**Densities of states near the Fermi level for a set of crystals that contain molybdenum**

For 11 crystals that contain molybdenum, I calculated the densities of states near the Fermi level with PBEsol in CP2K 2026.2. The results are in the table below. The crystal structures had been relaxed beforehand with r2SCAN. The mean atomic mass is simply derived from the formula and is not a calculated result. It is worth keeping in mind that not all of these crystals are necessarily possible to make. Calculations like these cannot tell, and some exist only on paper.

| crystal | mean atomic mass (u) | DOS within 0.2 eV of the Fermi level (states/eV per atom) |
|---|---|---|
| HfMo2SiC4 (P3m1) | 55.81 | 0.227 |
| CoNiMoSi6 (Imm2) | 42.45 | 0.298 |
| ZrNb2MoN4 (P3m1) | 53.63 | 0.317 |
| MoB (I4_1/amd) | 53.38 | 0.328 |
| TiTa2Mo2C5 (I4/mmm) | 66.17 | 0.407 |
| TaWMo (Amm2) | 153.58 | 0.470 |
| W4MoN5 (P-6m2) | 90.13 | 0.527 |
| V2RuMo (Heusler) | 74.73 | 0.529 |
| TiIrWMo (F-43m) | 129.97 | 0.730 |
| ZrTiIrMo (F-43m) | 106.82 | 0.839 |
| NbCo6Mo (P4/mmm) | 67.81 | 0.984 |

The density of states near the Fermi level is highest for NbCo6Mo and lowest for HfMo2SiC4, at 0.984 states/eV per atom and 0.227 states/eV per atom. The density of states near the Fermi level and the mean atomic mass tend to rise together: crystals with a higher density of states near the Fermi level mostly show a higher mean atomic mass. For NbCo6Mo and TaWMo the tendency is reversed. The density of states near the Fermi level is 0.984 states/eV per atom for NbCo6Mo and 0.470 states/eV per atom for TaWMo, while the mean atomic mass is 67.81 u and 153.58 u, so that the mean atomic mass of NbCo6Mo is lower despite its higher density of states near the Fermi level.